Elastic constant C44 and maximum zone-centre phonon frequency without LO shift across crystals that contain mercury

The table below holds calculated values of elastic constant C44 and maximum zone-centre phonon frequency without LO shift for 11 crystals that contain mercury. All of them come from r2SCAN runs in VASP 6.6.1.

| crystal | C44 (GPa) | max. phonon at Γ, no LO shift (cm⁻¹) |
|---|---|---|
| HgTe (wurtzite) | 11.1 | 133.7 |
| CdHg2Te2Se (P3m1) | 11.6 | 163.7 |
| HgSe (wurtzite) | 11.2 | 174.3 |
| HgTe (zinc blende) | 20.3 | 100.7 |
| Hg6TeS5 (P31m) | 11.8 | 271.9 |
| CsHgSb (P6_3/mmc) | 10.1 | 116.6 |
| MgHg2Te2Se (P3m1) | 12.0 | 291.1 |
| HgS (zinc blende) | 22.7 | 156.3 |
| CdHg2Te2S (P3m1) | 11.9 | 258.2 |
| AlHgSbSe (R3m) | 21.3 | 351.7 |
| HgPd (P4/mmm) | 50.5 | 154.1 |

- HgPd has the highest elastic constant C44 in the table, 50.5 GPa, and CsHgSb the lowest, 10.1 GPa.
- Sorting by the maximum zone-centre phonon frequency without LO shift leaves the elastic constant C44 without any clear pattern.
- Nearly equal maximum zone-centre phonon frequencies without LO shift, 156.3 cm⁻¹ for HgS and 154.1 cm⁻¹ for HgPd, come with elastic constants C44 that differ clearly, 22.7 GPa and 50.5 GPa.